**Point defects in crystals that contain bismuth: distance to the site's neighbours and change in volume per atom**

For 10 point defects in crystals that contain bismuth we calculated the distance to the site's neighbours and change in volume per atom with PET-OMAD-S, using UPET. The results are collected in the table below.

| crystal | crystal structure | defect | mean distance to neighbours (Å) | change in volume (%) |
|---|---|---|---|---|
| AuBiO3 | Ama2 | 8.33% N | 1.963 | -0.1 |
| Al2BiP | R-3m | 12.5% Hf, −1.2% biaxial strain in the (0001) plane | 2.558 | 0.3 |
| Bi3As5 | R3m | 10% Ge | 2.798 | -0.1 |
| Li2Mg2BiAs | P-4m2 | 25% Sn | 2.812 | -0.5 |
| Cu2AuBi3 | P-3m1 | 8.33% Li | 2.822 | 0.2 |
| Mg4GaBi | R-3m | 25% Pb | 2.947 | -0.6 |
| BiSb3 | R3m | Ga-doped, cell of 28 atoms | 2.972 | -1.7 |
| KBi2 | cubic Laves | Ag-doped, cell of 24 atoms | 3.132 | -2.9 |
| InBi | P4/nmm | 25% Sn, +0.5% biaxial strain in the (001) plane | 3.209 | -2.6 |
| CsBi2 | cubic Laves | Ge-doped, cell of 24 atoms | 3.236 | -1.8 |

At 3.236 Å, the distance to the site's neighbours of Ge-doped CsBi2 is the largest in the set. The smallest value, 1.963 Å, belongs to AuBiO3 with 8.33% N. A larger distance to the site's neighbours is, on the whole, accompanied by a smaller change in volume per atom. Ge-doped CsBi2 and Ag-doped KBi2 depart from this pattern: with 3.236 Å against 3.132 Å, Ge-doped CsBi2 has the larger distance to the site's neighbours, yet its change in volume per atom of -1.8 % is larger than the -2.9 % found for Ag-doped KBi2.